### Notes on volume per atom and formation energy in crystals of space group Pmm2 that contain carbon

The table lists volume per atom and formation energy for 10 crystals of space group Pmm2 that contain carbon, all calculated with PBE in GPAW.

| crystal | volume per atom (Å³) | formation energy (eV/atom) |
|---|---|---|
| TaWCN | 10.78 | -0.5509 |
| SiSn2C | 21.45 | 0.4716 |
| TaMoCN | 10.73 | -0.5746 |
| VSiSnC | 16.91 | 0.6177 |
| Ti2V2CN3 | 9.30 | -1.1845 |
| SiGe2C | 16.40 | 0.4053 |
| TaSiSnC | 17.07 | 0.5408 |
| TaGeSnC | 19.96 | 0.5505 |
| NaLi3C4 | 13.49 | 0.0361 |
| TaCrCN | 9.83 | -0.4245 |

On the whole, crystals with a larger volume per atom also have a higher formation energy, though not without exception. Compare SiSn2C with VSiSnC: SiSn2C has the larger volume per atom (21.45 Å³ against 16.91 Å³) but the lower formation energy (0.4716 eV/atom against 0.6177 eV/atom).

VSiSnC has the highest formation energy, at 0.6177 eV/atom. Ti2V2CN3 has the lowest, at -1.1845 eV/atom. Replacing one element by the next one down its group does not change the formation energy in one direction: TaCrCN -0.4245 eV/atom, TaMoCN -0.5746 eV/atom, TaWCN -0.5509 eV/atom.